Below are the elastic constant C13 and lattice parameter a of 9 crystals of space group I-42m, obtained from r2SCAN calculations in the unnamed code.

```
crystal,C13 (GPa),a (Å)
ZnCu2GeS4,67.67,5.28
Cu2HgSiSe4,56.04,5.75
ZnCu2GeTe4,43.14,6.03
Ga4GeSb2Se,38.43,5.95
Zr2GeSnO8,127.95,5.01
Al4GeSb2Se,41.99,5.96
TiZnCu2S4,71.74,5.35
In4GeSb2Se,35.04,6.37
In2HgTe4,18.83,6.27
```

Crystals with a higher elastic constant C13 tend to have a smaller lattice parameter a. Compared with Ga4GeSb2Se, ZnCu2GeTe4 has a higher elastic constant C13 (43.14 GPa against 38.43 GPa) but a larger lattice parameter a (6.03 Å against 5.95 Å), contrary to the trend. Moving down the group gives a steady decline in elastic constant C13: Al4GeSb2Se 41.99 GPa, Ga4GeSb2Se 38.43 GPa, In4GeSb2Se 35.04 GPa.